### Values of maximum atomic spin moment and maximum gap near the Fermi level for point defects in crystals that contain germanium

The table lists the maximum atomic spin moment and maximum gap near the Fermi level of 9 point defects in crystals that contain germanium, calculated with HSE06 in VASP. Structural relaxation had been carried out separately, with LDA.

| crystal | crystal structure | defect | max. spin moment of an atom (μB) | max. gap near the Fermi level (eV) |
|---|---|---|---|---|
| SrLi2GeS4 | I-42m | 25% Cl, +0.8% biaxial strain in the (001) plane | 0.278 | 1.250 |
| Ge3N4 | P31c | N interstitial, cell of 29 atoms | 0.556 | 1.471 |
| Si5GeN8 | Pm | N vacancy (site 2 of 8), cell of 27 atoms | 0.174 | 1.495 |
| Mg2TiGeO6 | R3 | Bi-doped, cell of 40 atoms | 0.185 | 1.759 |
| Ge2SiN4 | Pm | O-doped, cell of 28 atoms | 0.302 | 2.705 |
| Si2GeN4 | Pm | Ge vacancy (site 2 of 2), cell of 27 atoms | 0.799 | 2.897 |
| Si9Ge3N16 | P1 | C-doped, cell of 28 atoms | 0.382 | 3.018 |
| Si3Ge3N8 | Pm | Ga-doped, cell of 28 atoms | 0.233 | 3.969 |
| Na4SiGeO6 | Cm | Na vacancy (site 2 of 4), cell of 23 atoms | 0.348 | 4.806 |

No clear relation between maximum atomic spin moment and maximum gap near the Fermi level emerges from the table. Of the crystals listed, the Na vacancy in Na4SiGeO6 has the largest maximum gap near the Fermi level, at 4.806 eV, and SrLi2GeS4 with 25% Cl the smallest maximum gap near the Fermi level, at 1.250 eV.